# Calculated band gaps for crystals that contain scandium

We calculated the band gaps of 7 crystals that contain scandium with BLYP, using VASP. The results are summarized in the table. These calculations start from structures that had already been relaxed with PBE. Unlike the other columns, the mean atomic mass is taken from the formula, not calculated.

```
crystal            band gap (eV)  mean atomic mass (u)
La3ScO6 (R-3)              4.060                    56
LaScO3 (I4/mcm)            3.459                    46
YScN2 (P4/mmm)             0.186                    40
ScP (rock salt)            0.000                    38
Na3ScCl6 (P2_1/c)          3.939                    33
Sc3AlO6 (R3)               4.347                    26
ScBN2 (C2/m)               0.000                    21
```

The 3 crystals that contain oxygen have a mean band gap of 3.955 eV, while the others have a mean of 1.031 eV. No clear trend links the mean atomic mass to the band gap in the data shown.